The following values of formation energy, volume per atom and density for 6 crystals that contain carbon are calculated, not measured. The calculations used PBE as implemented in GPAW 26.7.0.

\begin{tabular}{lrrrr}
\hline
crystal & structure & formation energy (eV/atom) & volume per atom (Å³) & density (g/cm³) \\
\hline
Ta5VC6 & P-3m1 & -0.609 & 10.89 & 13.06 \\
Hf2TiSi3C6 & Cm & -0.051 & 12.85 & 6.04 \\
Zr3TaC4 & P-6m2 & -0.633 & 14.72 & 7.09 \\
Ta4Nb4P7C & Imm2 & -0.844 & 15.48 & 8.88 \\
SnGeSiC & Imm2 & 0.396 & 18.38 & 5.23 \\
BaCd2SeC & P3m1 & -0.067 & 24.27 & 6.20 \\
\hline
\end{tabular}

As a rule, though not always, a higher density comes with a lower formation energy. Ta5VC6 and Zr3TaC4 run against this trend. The density of Ta5VC6 is higher (13.06 g/cm³ versus 7.09 g/cm³), while its formation energy is higher (-0.609 eV/atom versus -0.633 eV/atom). SnGeSiC has the highest formation energy in the table, at 0.396 eV/atom, while Ta4Nb4P7C has the lowest, at -0.844 eV/atom.